The workflow computed maximum zone-centre phonon frequency without LO shift and mean nearest-neighbour distance for 12 crystals that contain gallium. It used PBEsol as the method and VASP as the program. The results are collected in the following table. The mean atomic mass is not a calculated result. It follows directly from the chemical formula.

<table>
<tr><th>crystal</th><th>mean atomic mass (u)</th><th>max. phonon at Γ, no LO shift (cm⁻¹)</th><th>mean nearest-neighbour distance (Å)</th></tr>
<tr><td>GaBAsN (P3m1)</td><td>42</td><td>874.2</td><td>1.80</td></tr>
<tr><td>GaIn3N4 (Pm)</td><td>59</td><td>609.9</td><td>2.05</td></tr>
<tr><td>GaHgO2 (P6_3/mmc)</td><td>76</td><td>571.2</td><td>2.09</td></tr>
<tr><td>Ga2InSbN2 (Imm2)</td><td>67</td><td>635.4</td><td>2.15</td></tr>
<tr><td>GaAlP2 (Pmc2_1)</td><td>40</td><td>433.7</td><td>2.36</td></tr>
<tr><td>Ga4AsP3 (R3m)</td><td>56</td><td>373.9</td><td>2.36</td></tr>
<tr><td>AlGaS3 (R-3)</td><td>39</td><td>394.3</td><td>2.37</td></tr>
<tr><td>GaSbAs2 (R3m)</td><td>85</td><td>267.8</td><td>2.52</td></tr>
<tr><td>GaP (WC type)</td><td>50</td><td>227.8</td><td>2.58</td></tr>
<tr><td>SrLiGaP2 (I-4m2)</td><td>45</td><td>442.0</td><td>2.60</td></tr>
<tr><td>Al3GaSb4 (Pm)</td><td>80</td><td>317.3</td><td>2.66</td></tr>
<tr><td>Ga2HgTe4 (I-4)</td><td>121</td><td>215.6</td><td>2.66</td></tr>
</table>

Crystals with a higher maximum zone-centre phonon frequency without LO shift mostly have a smaller mean nearest-neighbour distance. SrLiGaP2 and Ga4AsP3 are an example of an exception. Although the maximum zone-centre phonon frequency without LO shift of SrLiGaP2 is higher, at 442.0 cm⁻¹ against 373.9 cm⁻¹, its mean nearest-neighbour distance is larger, at 2.60 Å against 2.36 Å.